Below are the minimum direct gap and mean nearest-neighbour distance of 14 crystals of three elements, all computed with PBEsol using GPAW.

```
crystal    structure  minimum direct gap (eV)  mean nearest-neighbour distance (Å)
Ag2SeBr6       Fm-3m                    0.804                                2.741
Cd2TeSe       Pmn2_1                    0.375                                2.672
In2HgSe4         I-4                    0.536                                2.611
LiBiSe2          R3m                    1.580                                2.604
LiNbS2      P6_3/mmc                    1.624                                2.491
Si3Ge5Sn2       Imm2                    0.313                                2.450
TaCu3S4        P-43m                    2.303                                2.321
ZnBeSe2          R3m                    2.239                                2.280
Li3PS4         I-42m                    2.770                                2.200
PbZrO3          Cmcm                    1.977                                2.178
LuYO3       P6_3/mmc                    3.080                                2.171
MgAl2C2        P-3m1                    2.916                                2.104
SnPbO3          Amm2                    2.355                                2.098
KHS           P2_1/m                    3.246                                1.875
```

On the whole, the minimum direct gap is smaller where the mean nearest-neighbour distance is larger. One exception is Ag2SeBr6 compared with Si3Ge5Sn2: a larger mean nearest-neighbour distance (2.741 Å against 2.450 Å), but a larger minimum direct gap (0.804 eV against 0.313 eV). TaCu3S4 also deviates. Its mean nearest-neighbour distance of 2.321 Å is larger than the 2.178 Å of PbZrO3, but its minimum direct gap of 2.303 eV is larger than the 1.977 eV of PbZrO3. The mean nearest-neighbour distance ranges from 1.875 Å for KHS to 2.741 Å for Ag2SeBr6.